## Iron-doped crystals: density of states near the Fermi level and substitution energy

Here 11 iron-doped crystals are compared by their density of states near the Fermi level and substitution energy, each value calculated with LDA as implemented in VASP.

| crystal | crystal structure | defect | DOS within 0.4 eV of the Fermi level (states/eV per atom) | substitution energy (eV) |
|---|---|---|---|---|
| CoNi3Si8 | P4/mmm | Fe-doped, cell of 48 atoms | 0.175 | -0.88 |
| Ga2Cu | P4/mmm | Fe-doped, cell of 24 atoms | 0.310 | -0.42 |
| CdPbTe2 | R-3m | Fe-doped, cell of 28 atoms | 0.327 | 2.06 |
| CoPdIr2Si8 | Cmmm | Fe-doped, cell of 24 atoms | 0.328 | 0.35 |
| AlCu | R-3m | Fe-doped, cell of 32 atoms | 0.370 | -0.02 |
| TiAl2 | I4_1/amd | Fe-doped, cell of 24 atoms | 0.527 | 0.52 |
| Re2B | I4/mcm | Fe-doped, cell of 24 atoms | 0.528 | -0.29 |
| MnRu2Sb | Heusler | Fe-doped, cell of 32 atoms | 0.653 | 0.31 |
| CoO | R-3m | Fe-doped, cell of 28 atoms | 0.761 | -0.65 |
| V3Ir | Pm-3n | Fe-doped, cell of 32 atoms | 0.792 | 1.02 |
| Co2Pd | CdI2 type | Fe-doped, cell of 27 atoms | 1.083 | -0.01 |

Comparing substitution energy with density of states near the Fermi level row by row, no consistent pattern appears. At the top of the range stands Fe-doped CdPbTe2, with a substitution energy of 2.06 eV. At the bottom stands Fe-doped CoNi3Si8, with -0.88 eV.

We treat the defects as neutral and take their energies for exchange of atoms with the pure elements.